### Calculated mean nearest-neighbour distance and work function for films with (110) faces

The values in the table are computed ones: the mean nearest-neighbour distance and work function of 14 films with (110) faces, from PBEsol runs in VASP 6.6.1.

```
crystal           crystal structure                     film  mean nearest-neighbour distance (Å)  work function (eV)
TaTe4(110)                        –   9 Å, Te at the surface                                 2.83                 4.1
MgAu(110)                 CsCl type                   11.5 Å                                 2.79                 4.2
Al3Ni5Sn2(110)                    –  10 Å, Sn at the surface                                 2.46                 4.3
Al5NiAg2(110)                  Pmm2                   11.6 Å                                 2.58                 4.3
InAu3Pd2Sn6(110)                  –   7 Å, Pd at the surface                                 2.82                 4.4
Al2Cu(110)                     Pmmm                    4.3 Å                                 2.65                 4.4
SnAs(110)                         –  12 Å, Sn at the surface                                 2.75                 4.5
Cu(110)                         fcc                    7.6 Å                                 2.46                 4.6
FeNiB(110)                     Fmmm                    5.3 Å                                 2.04                 4.7
MnAl2Cu(110)                 P4/mmm                    7.9 Å                                 2.53                 4.7
Si2C(110)                      Imma                   11.3 Å                                 1.80                 4.7
Ga2NiPt(110)                 P4/mmm                    6.4 Å                                 2.51                 4.8
NiO(110)                  rock salt                    8.7 Å                                 1.99                 4.9
CoPtSiGe(110)                  P4mm                    4.6 Å                                 2.32                 5.0
```

If you compare two crystals from the table, the one with the larger mean nearest-neighbour distance usually has the smaller work function. Compare SnAs(110) with Al3Ni5Sn2(110). Although SnAs(110) has a larger mean nearest-neighbour distance (2.75 Å versus 2.46 Å), its work function is larger (4.5 eV versus 4.3 eV). CoPtSiGe(110) has the largest work function in the table, at 5.0 eV, and TaTe4(110) has the smallest work function, at 4.1 eV.